Calculated effective electron mass and minimum direct gap of crystals that contain selenium

Listed here are the effective electron mass and minimum direct gap of 10 crystals that contain selenium, as obtained from optB88-vdW calculations run in SIESTA. All structures come from a preceding relaxation carried out with r2SCAN+D3(BJ).

```
crystal           electron mass (mₑ)  minimum direct gap (eV)
In3Se2S (Cm)                    0.10                    0.515
HfSeS (C2/m)                    0.57                    0.850
GaInSe2 (P3m1)                  0.10                    0.521
BiAsTeSe2 (R3m)                 0.34                    0.610
ScAsTeSe2 (R3m)                 0.28                    0.409
GaIn3Se3S (P3m1)                0.10                    0.510
HfSnSe2S2 (P3m1)                0.41                    1.334
ZrSnSe2S2 (P3m1)                0.44                    1.279
Pt2Sn2SeS7 (Cm)                 0.52                    1.383
HfSeS (P2_1/m)                  0.73                    0.944
```

- The 3 crystals that contain indium have a mean effective electron mass of 0.10 mₑ. For the others, the mean is 0.47 mₑ.
- There is a tendency for the effective electron mass to be larger when the minimum direct gap is larger.
- One exception is HfSnSe2S2. Its minimum direct gap is larger than that of HfSeS (C2/m) (1.334 eV against 0.850 eV), and still its effective electron mass, at 0.41 mₑ, is smaller than that of HfSeS (C2/m), at 0.57 mₑ.